### Computed density, mean nearest-neighbour distance and formation energy for crystals that contain lanthanum

Using SevenNet 0.13.0, I obtained the density, mean nearest-neighbour distance and formation energy of 11 crystals that contain lanthanum at the SevenNet-l3i5 level. These calculated values are listed in the table. The mean atomic mass is given for reference and comes from the chemical formula, not from any calculation.

| crystal | structure | mean atomic mass (u) | density (g/cm³) | mean nearest-neighbour distance (Å) | formation energy (eV/atom) |
|---|---|---|---|---|---|
| KLaRu2O6 | Imm2 | 47.6 | 6.30 | 2.10 | -1.66 |
| KLaTi2O6 | P4/mmm | 37.0 | 5.02 | 2.12 | -3.06 |
| LaTaO4 | P-4m2 | 64.0 | 8.32 | 2.18 | -2.91 |
| KLaHf2O6 | I-42m | 63.1 | 7.58 | 2.20 | -3.28 |
| LaLuF6 | P2/m | 53.5 | 5.59 | 2.27 | -4.13 |
| LaYO3 | P2/m | 55.2 | 5.97 | 2.33 | -3.44 |
| La2S2O | Pnma | 71.6 | 5.09 | 2.58 | -2.69 |
| La6ZnInC2 | P4/mmm | 103.8 | 6.01 | 2.83 | -0.27 |
| LaWSb3 | Pbcm | 137.6 | 8.72 | 2.94 | -0.37 |
| LaCdCuPd | F-43m | 105.3 | 8.25 | 3.02 | -0.43 |
| LaCeTa2Te2 | P4mm | 149.4 | 8.37 | 3.04 | -0.41 |

I find the highest formation energy for La6ZnInC2 (-0.27 eV/atom) and the lowest formation energy for LaLuF6 (-4.13 eV/atom). On the whole, the formation energy rises with the mean atomic mass: where the mean atomic mass is higher, the formation energy is mostly higher too.

An exception is KLaHf2O6: its mean atomic mass of 63.1 u is higher than that of KLaRu2O6 (47.6 u), but its formation energy is lower, -3.28 eV/atom compared with -1.66 eV/atom. Of the crystals in the table, 6 contain oxygen. Their formation energy averages -2.84 eV/atom, against -1.12 eV/atom for all others.